**Properties of hafnium vacancies: density of states near the Fermi level, maximum shift of a host atom, outward shift of the neighbours and defect formation energy**

The table below gives the density of states near the Fermi level, maximum shift of a host atom, outward shift of the neighbours and defect formation energy of 14 hafnium vacancies, all calculated with PBEsol in VASP.

| crystal | crystal structure | defect | DOS within 0.4 eV of the Fermi level (states/eV per atom) | max. shift of a host atom (Å) | mean outward shift of neighbours (Å) | defect formation energy (eV) |
|---|---|---|---|---|---|---|
| HfTiSi2 | Pmn2_1 | Hf vacancy, cell of 31 atoms | 0.44 | 0.13 | −0.09 | 3.9 |
| Zr2HfCN2 | P3m1 | Hf vacancy, cell of 23 atoms | 0.19 | 0.14 | 0.11 | 5.8 |
| HfTiN2 | P-6m2 | Hf vacancy, cell of 35 atoms | 0.29 | 0.08 | 0.07 | 3.9 |
| ZrHf | WC type | Hf vacancy, +3% biaxial strain in the (0001) plane, cell of 35 atoms | 1.03 | 0.04 | −0.02 | 2.4 |
| HfTaSi | Pnma | Hf vacancy, cell of 23 atoms | 0.62 | 0.09 | −0.03 | 5.1 |
| Hf3Si2 | P4/mbm | Hf vacancy (6-fold site), cell of 29 atoms | 0.65 | 0.09 | −0.04 | 4.1 |
| HfAlNi | P-62m | Hf vacancy, cell of 26 atoms | 0.56 | 0.48 | −0.07 | 3.4 |
| CaHfAs2 | R-3m | Hf vacancy, −0.5% biaxial strain in the (0001) plane, cell of 27 atoms | 0.38 | 0.07 | −0.03 | 5.5 |
| Zr3HfCN3 | R3m | Hf vacancy, cell of 31 atoms | 0.23 | 0.13 | 0.12 | 3.6 |
| ZrHf5C6 | C2/m | Hf vacancy (site 1 of 3), cell of 23 atoms | 0.33 | 0.10 | 0.09 | 10.0 |
| HfNbCN | P4/mmm | Hf vacancy, +1.5% biaxial strain in the (001) plane, cell of 31 atoms | 0.34 | 0.08 | 0.03 | 4.3 |
| Hf2Ge | I4/mcm | Hf vacancy, cell of 23 atoms | 0.66 | 0.18 | −0.01 | 4.2 |
| Hf2NbC3 | I4/mmm | Hf vacancy, cell of 29 atoms | 0.26 | 0.12 | 0.07 | 8.0 |
| ZrHfN2 | P-3m1 | Hf vacancy, cell of 31 atoms | 0.27 | 0.10 | 0.10 | 4.5 |

The density of states near the Fermi level and the outward shift of the neighbours broadly move in opposite directions: where the former is higher, the latter is usually smaller. The tendency does not hold for the Hf vacancy in ZrHf and the Hf vacancy in HfTiSi2. With a density of states near the Fermi level of 1.03 states/eV per atom, the Hf vacancy in ZrHf exceeds the Hf vacancy in HfTiSi2 (0.44 states/eV per atom), while its outward shift of the neighbours of −0.02 Å is larger than the −0.09 Å of the Hf vacancy in HfTiSi2. A further exception is found in the Hf vacancy in Hf2Ge and the Hf vacancy in HfAlNi. Although the density of states near the Fermi level of the Hf vacancy in Hf2Ge is higher, at 0.66 states/eV per atom compared with 0.56 states/eV per atom, its outward shift of the neighbours (−0.01 Å) is larger than that of the Hf vacancy in HfAlNi (−0.07 Å). Averaged over the 5 crystals that contain nitrogen, the outward shift of the neighbours is 0.09 Å. The remaining crystals average −0.01 Å. The outward shift of the neighbours ranges from −0.09 Å for the Hf vacancy in HfTiSi2 to 0.12 Å for the Hf vacancy in Zr3HfCN3.